**Crystals of space group Fm-3m and their band gaps**

We calculated the band gaps of 11 crystals of space group Fm-3m. The method was HSE06@PBE. The calculations ran in GPAW. Structure relaxation was done separately, with LDA. The mean atomic mass comes from the formula alone. No calculation was needed for it.

| crystal | mean atomic mass (u) | band gap (eV) |
|---|---|---|
| K2SiF6 | 24.47 | 10.4 |
| Ba2ZnMoO6 | 53.20 | 4.1 |
| Sr2ZnMoO6 | 43.26 | 4.0 |
| Rb2SnCl6 | 55.82 | 3.7 |
| CsInF3 | 60.94 | 3.5 |
| TaAlGe2O6 | 44.92 | 3.2 |
| Rb2TeCl6 | 56.80 | 3.1 |
| K2TeCl6 | 46.50 | 3.0 |
| K2PtBr6 | 83.63 | 1.8 |
| TaPb2BiO6 | 90.03 | 1.3 |
| CsTlCl3 | 88.73 | 1.0 |

K2SiF6 has the largest band gap, with 10.4 eV. CsTlCl3 has the smallest, with 1.0 eV. Crystals with a larger band gap mostly have a lower mean atomic mass. Not every pair follows the trend. For CsInF3, the band gap is 3.5 eV and the mean atomic mass is 60.94 u. For K2TeCl6, they are 3.0 eV and 46.50 u. So CsInF3 has the larger band gap but the higher mean atomic mass. Ba2ZnMoO6 and TaAlGe2O6 also depart from the tendency: Ba2ZnMoO6 has the larger band gap (4.1 eV against 3.2 eV), yet its mean atomic mass is higher (53.20 u against 44.92 u).